# Crystals with the hcp structure: density and lattice parameter a

Below you will find 7 crystals with the hcp structure, each with its density and lattice parameter a. These numbers were calculated, not measured: the method is revTPSS, and the program is VASP.

| crystal | density (g/cm³) | a (Å) |
|---|---|---|
| Al | 2.8 | 2.820 |
| Tc | 11.5 | 2.730 |
| Os | 22.8 | 2.725 |
| Nb | 8.4 | 2.870 |
| Ti | 4.7 | 2.900 |
| Hf | 13.7 | 3.164 |
| Ta | 16.5 | 2.879 |

Of all the crystals in the table, Os has the highest density, 22.8 g/cm³, and Al has the lowest, 2.8 g/cm³. The lattice parameter a does not follow the density in any clear way for these crystals.